### Calculation of volume per atom, lattice parameter c and density for crystals of space group P4_12_12 that contain oxygen

For 6 crystals of space group P4_12_12 that contain oxygen, the volume per atom, lattice parameter c and density were calculated with SevenNet at the SevenNet-l3i5 level. The results are given in the table. The mean atomic mass is not a result of the calculations but follows directly from the chemical formula.

<table>
<tr><th>crystal</th><th>volume per atom (Å³)</th><th>c (Å)</th><th>density (g/cm³)</th><th>mean atomic mass (u)</th></tr>
<tr><td>TeO2</td><td>15.70</td><td>7.62</td><td>5.63</td><td>53</td></tr>
<tr><td>GeO2</td><td>15.81</td><td>7.28</td><td>3.66</td><td>35</td></tr>
<tr><td>SeO2</td><td>16.16</td><td>7.20</td><td>3.80</td><td>37</td></tr>
<tr><td>SiO2</td><td>15.41</td><td>7.12</td><td>2.16</td><td>20</td></tr>
<tr><td>LiGaO2</td><td>11.67</td><td>6.46</td><td>3.86</td><td>27</td></tr>
<tr><td>LiAlO2</td><td>10.81</td><td>6.32</td><td>2.53</td><td>16</td></tr>
</table>

A tendency is observed for the mean atomic mass to be higher where the lattice parameter c is larger. A departure from this tendency is seen for GeO2 and SeO2. Although the lattice parameter c of GeO2 (7.28 Å) is larger than that of SeO2 (7.20 Å), its mean atomic mass is lower, at 35 u against 37 u.